Calculated values of minimum direct gap, ionisation energy and electron affinity follow for 8 films that contain lithium. Method: LAK. Program: VASP 6.6.1. Geometries come from an earlier relaxation with PBEsol.

```
crystal            crystal structure    film  minimum direct gap (eV)  ionisation energy (eV)  electron affinity (eV)
LiCoO2(11-20)                   R-3m   5.6 Å                     0.72                     4.9                    4.26
LiAg2BrCl2(11-20)               P3m1   3.8 Å                     3.16                     6.6                    3.41
LiAlO2(001)                 P4_12_12   6.3 Å                     4.41                     6.7                    2.31
Li4NF(001)                    I4_1/a   4.9 Å                     0.82                     2.6                    1.82
Li2ZrF6(10-10)                 P-31m   4.3 Å                     7.55                     9.3                    1.71
LiI(001)                   rock salt  11.8 Å                     5.26                     6.3                    1.13
LiH(110)                   rock salt   9.9 Å                     3.78                     4.6                    0.88
LiCl(001)                  rock salt  15.4 Å                     6.82                     7.5                    0.74
```

Of the crystals listed, Li2ZrF6(10-10) has the largest minimum direct gap (7.55 eV). The smallest belongs to LiCoO2(11-20) (0.72 eV). The ionisation energy and the minimum direct gap broadly rise together in this table. LiCoO2(11-20) and Li4NF(001) are an exception. The ionisation energy of LiCoO2(11-20), 4.9 eV, exceeds that of Li4NF(001), 2.6 eV, yet the minimum direct gap of LiCoO2(11-20) is smaller: 0.72 eV against 0.82 eV.